We calculated density, mean nearest-neighbour distance, formation energy and density of states near the Fermi level for 14 crystals of three elements with PBE, using VASP 6.6.1. The table gives the results.

```
crystal,structure,density (g/cm³),mean nearest-neighbour distance (Å),formation energy (eV/atom),DOS within 0.2 eV of the Fermi level (states/eV per atom)
HfCrW,Imma,13.783,2.728,-0.12,0.53
Zr2Hf3N5,C2/m,11.037,2.259,-1.76,0.33
HfTa3Si4,Pm,10.945,2.528,-0.50,0.50
Lu6CdAu,Pm-3,10.913,3.028,-0.13,1.22
V6OsGe,Pm-3,8.676,2.435,-0.33,0.87
CrMo3N4,P-6m2,8.557,2.115,-0.42,0.55
ScTaH2,Pmmm,8.216,1.941,-0.28,0.38
Al3Pd4Ge,R3,8.031,2.582,-0.77,0.21
Mn3FeNi4,Cmmm,7.753,2.516,-0.01,0.80
TiTaSi2,Immm,7.740,2.580,-0.40,0.48
SrPd2As2,P4/nmm,7.321,2.717,-0.77,0.52
La2CrO4,I4/mmm,6.923,2.106,-2.79,0.40
LaY3P4,I4/mmm,4.573,2.858,-1.61,0.10
Ba6LiSc,P-6m2,3.555,4.073,0.20,2.00
```

Where the formation energy is higher, the density of states near the Fermi level is mostly higher as well. Against this tendency, ScTaH2 has a higher formation energy than SrPd2As2 (-0.28 eV/atom against -0.77 eV/atom) and still a lower density of states near the Fermi level (0.38 states/eV per atom against 0.52 states/eV per atom). The density of states near the Fermi level is highest for Ba6LiSc, at 2.00 states/eV per atom, and lowest for LaY3P4, at 0.10 states/eV per atom.